### Crystals of four elements compared by volume per atom, band gap and density

Here we compare volume per atom, band gap and density for 8 crystals of four elements. The values come from calculations with PBEsol+U, run in the unnamed plane-wave code. The mean atomic mass is not a calculated result. It follows from the formula.

| crystal | structure | mean atomic mass (u) | volume per atom (Å³) | band gap (eV) | density (g/cm³) |
|---|---|---|---|---|---|
| Zr2HfTiSe8 | P-4m2 | 86.71 | 22.66 | 0.211 | 6.356 |
| ZrTiGe2O8 | C222 | 34.36 | 11.77 | 3.099 | 4.849 |
| Ba2TiSnO6 | Fm-3m | 53.72 | 13.28 | 2.946 | 6.718 |
| BaSrTi2O6 | Amm2 | 41.67 | 12.22 | 2.159 | 5.661 |
| BaZnSO | Cmcm | 62.69 | 18.94 | 2.244 | 5.495 |
| AlGaCu2Te4 | I-4 | 91.77 | 27.00 | 0.975 | 5.645 |
| ZrTiPb2O6 | P4mm | 64.95 | 13.56 | 2.367 | 7.952 |
| TiTa2NbO8 | C2/m | 52.56 | 11.47 | 0.000 | 7.611 |

There is a tendency here. Crystals with a higher mean atomic mass mostly show a larger volume per atom too. ZrTiPb2O6 goes against this. Its mean atomic mass is higher than that of BaZnSO, 64.95 u against 62.69 u. Yet its volume per atom is smaller: 13.56 Å³ against 18.94 Å³. Volume per atom spans from 11.47 Å³ for TiTa2NbO8 to 27.00 Å³ for AlGaCu2Te4. So AlGaCu2Te4 has the largest volume per atom and TiTa2NbO8 the smallest volume per atom.